**Computed band gaps for crystals of three elements**

In this section I turn to 10 crystals of three elements. Their band gaps, as listed below, come from calculations with PBE+D3(BJ) that I carried out in VASP 6.6.1. The geometries come from an earlier relaxation with PBEsol. The mean atomic mass is derived from the formula of each crystal and not from the calculations.

```
crystal                mean atomic mass (u)  band gap (eV)
Ge2SiN4 (Pm)                          32.77          2.904
LiAg3S2 (Ibam)                        65.78          1.504
AlGa2Sb3 (P3m1)                       88.62          0.259
Zn5TeS4 (R3m)                         58.27          0.220
CuAuSn8 (C222)                       121.02          0.000
AlBP2 (Pmc2_1)                        24.93          0.373
GeSn2C (R3m)                          80.52          0.000
Ga3SbAs2 (P3m1)                       80.13          0.000
LiMgBi (half-Heusler)                 80.08          0.000
KHS (P2_1/m)                          24.06          3.422
```

I have separated the 3 crystals that contain sulfur from the rest. Their mean band gap is 1.715 eV, against 0.505 eV for the others. There is a tendency, though not a strict one, for the mean atomic mass to decrease as the band gap increases. Consider AlGa2Sb3 and LiMgBi. The band gap is 0.259 eV for AlGa2Sb3 and 0.000 eV for LiMgBi, so AlGa2Sb3 has the larger band gap. Its mean atomic mass, however, is higher: 88.62 u, as against 80.08 u.

Measured band gaps are usually larger than those obtained with PBE+D3(BJ).